Here are the outward shift of the neighbours, maximum gap near the Fermi level and maximum shift of a host atom for 11 germanium vacancies in crystals that contain nitrogen. All values were calculated with PBEsol, using the unnamed code.

```json
[
  {"crystal": "SiGe3Sn2N8", "crystal structure": "R3m", "defect": "Ge vacancy, cell of 27 atoms", "mean outward shift of neighbours (Å)": 0.146, "max. gap near the Fermi level (eV)": 0.348, "max. shift of a host atom (Å)": 0.3},
  {"crystal": "Ge5SnN8", "crystal structure": "Pm", "defect": "Ge vacancy (site 1 of 5), cell of 27 atoms", "mean outward shift of neighbours (Å)": -0.091, "max. gap near the Fermi level (eV)": 0.743, "max. shift of a host atom (Å)": 0.2},
  {"crystal": "SiGe4SnN8", "crystal structure": "R3m", "defect": "Ge vacancy (4-fold site), cell of 27 atoms", "mean outward shift of neighbours (Å)": 0.125, "max. gap near the Fermi level (eV)": 0.833, "max. shift of a host atom (Å)": 0.2},
  {"crystal": "SiGeSnN4", "crystal structure": "Cm", "defect": "Ge vacancy (6-fold site), cell of 27 atoms", "mean outward shift of neighbours (Å)": 0.089, "max. gap near the Fermi level (eV)": 0.986, "max. shift of a host atom (Å)": 0.2},
  {"crystal": "Hf3Ge3N8", "crystal structure": "Imm2", "defect": "Ge vacancy (5-fold site), cell of 27 atoms", "mean outward shift of neighbours (Å)": 0.565, "max. gap near the Fermi level (eV)": 1.161, "max. shift of a host atom (Å)": 0.8},
  {"crystal": "MgGa2GeN4", "crystal structure": "I-4", "defect": "Ge vacancy, cell of 39 atoms", "mean outward shift of neighbours (Å)": 0.357, "max. gap near the Fermi level (eV)": 1.230, "max. shift of a host atom (Å)": 0.4},
  {"crystal": "Ge3N4", "crystal structure": "P31c", "defect": "Ge vacancy (site 2 of 2), cell of 27 atoms", "mean outward shift of neighbours (Å)": 0.047, "max. gap near the Fermi level (eV)": 1.387, "max. shift of a host atom (Å)": 0.3},
  {"crystal": "Si2Ge3SnN8", "crystal structure": "Pm", "defect": "Ge vacancy (site 3 of 3), cell of 27 atoms", "mean outward shift of neighbours (Å)": -0.001, "max. gap near the Fermi level (eV)": 1.442, "max. shift of a host atom (Å)": 0.2},
  {"crystal": "SiGe5N8", "crystal structure": "Pm", "defect": "Ge vacancy (site 1 of 5), cell of 27 atoms", "mean outward shift of neighbours (Å)": 0.073, "max. gap near the Fermi level (eV)": 1.707, "max. shift of a host atom (Å)": 0.2},
  {"crystal": "LiGe2N3", "crystal structure": "Cmc2_1", "defect": "Ge vacancy, cell of 35 atoms", "mean outward shift of neighbours (Å)": 0.134, "max. gap near the Fermi level (eV)": 1.888, "max. shift of a host atom (Å)": 0.2},
  {"crystal": "Si3Ge3N8", "crystal structure": "C2", "defect": "Ge vacancy (site 1 of 2), cell of 27 atoms", "mean outward shift of neighbours (Å)": -0.001, "max. gap near the Fermi level (eV)": 2.286, "max. shift of a host atom (Å)": 0.1}
]
```

As a rule, a larger outward shift of the neighbours goes with a larger maximum shift of a host atom in this table, with some exceptions. This does not hold for the Ge vacancy in LiGe2N3 and the Ge vacancy in Ge3N4. Although the Ge vacancy in LiGe2N3 has a larger outward shift of the neighbours, 0.134 Å against 0.047 Å, its maximum shift of a host atom of 0.2 Å is smaller than the 0.3 Å of the Ge vacancy in Ge3N4. The Ge vacancy in Hf3Ge3N8 has the largest outward shift of the neighbours in the table, 0.565 Å, and the Ge vacancy in Ge5SnN8 the smallest, -0.091 Å.